The numbers below are calculated, not measured. They give volume per atom, formation energy, minimum optical phonon frequency and maximum zone-centre phonon frequency without LO shift for 14 crystals of space group P-42_1m, from SevenNet-0 runs in SevenNet.

```
crystal     volume per atom (Å³)  formation energy (eV/atom)  min. optical phonon at Γ (cm⁻¹)  max. phonon at Γ, no LO shift (cm⁻¹)
TiSiO4                     9.317                     -2.7691                            157.8                                851.80
MgAs2O6                   10.168                     -1.4788                            108.9                                863.41
TiRuO4                    10.923                     -1.9887                            102.5                                703.94
PtIrO4                    11.206                     -0.6414                            100.1                                680.85
HfGeO4                    11.236                     -2.5481                            108.4                                788.60
MgTa2O6                   11.911                     -2.8776                             66.5                                862.93
MgSb2O6                   11.993                     -1.6799                             97.8                                771.54
MgNb2O6                   12.065                     -2.6249                           -103.8                                829.68
Ta2PdO6                   12.318                     -2.2530                             25.6                                861.69
Li2AgF6                   12.483                     -1.6622                             21.3                                474.46
Sr2MgSn2O7                17.238                     -2.2023                            -65.3                                699.82
Sr2MgPb2O7                18.022                     -1.8106                            -73.3                                599.33
Y2Si3P4O3                 18.420                     -1.4869                             67.3                                758.78
Y2Si3As4O3                20.622                     -1.3401                             51.2                                731.16
```

The volume per atom ranges from 9.317 Å³ for TiSiO4 to 20.622 Å³ for Y2Si3As4O3. Volume per atom and minimum optical phonon frequency tend to go opposite ways. Where the volume per atom is larger, the minimum optical phonon frequency is usually lower. Y2Si3P4O3 and MgNb2O6 go against this. Y2Si3P4O3 has the larger volume per atom of the two (18.420 Å³ against 12.065 Å³), but its minimum optical phonon frequency is higher: 67.3 cm⁻¹ against -103.8 cm⁻¹.

In the phonon table, a negative frequency stands for an imaginary one. It means the structure is not stable in this form.